A table of density, volume per atom and formation energy for crystals that contain sulfur

For 8 crystals that contain sulfur I computed the density, volume per atom and formation energy with SevenNet-l3i5 in SevenNet. The table gives the results. The mean atomic mass is not a calculated result but follows from the formula.

<table>
<tr><th>crystal</th><th>structure</th><th>density (g/cm³)</th><th>mean atomic mass (u)</th><th>volume per atom (Å³)</th><th>formation energy (eV/atom)</th></tr>
<tr><td>In2Pt10CS</td><td>Pmmm</td><td>16.7</td><td>158.9</td><td>15.80</td><td>0.012</td></tr>
<tr><td>Fe2Te3S</td><td>Pm</td><td>7.4</td><td>87.8</td><td>19.60</td><td>−0.227</td></tr>
<tr><td>Cd2SeS</td><td>P4/nmm</td><td>6.2</td><td>84.0</td><td>22.38</td><td>−0.490</td></tr>
<tr><td>Li3InS2</td><td>Cmme</td><td>2.1</td><td>33.3</td><td>26.05</td><td>−0.772</td></tr>
<tr><td>ZrHf3S8</td><td>P-4m2</td><td>5.9</td><td>73.6</td><td>20.81</td><td>−1.331</td></tr>
<tr><td>LiZr4CuS8</td><td>F-43m</td><td>3.9</td><td>49.4</td><td>20.87</td><td>−1.427</td></tr>
<tr><td>YCuSO</td><td>P-6m2</td><td>3.9</td><td>50.1</td><td>21.27</td><td>−1.530</td></tr>
<tr><td>La2HSeSF</td><td>P-6m2</td><td>5.7</td><td>68.1</td><td>19.84</td><td>−2.310</td></tr>
</table>

The highest formation energy I found is that of In2Pt10CS (0.012 eV/atom). The lowest formation energy is that of La2HSeSF (−2.310 eV/atom). As a tendency, I see a higher density in the crystals whose formation energy is higher. One exception is Li3InS2: its formation energy is higher than that of La2HSeSF (−0.772 eV/atom against −2.310 eV/atom), yet its density is lower (2.1 g/cm³ against 5.7 g/cm³).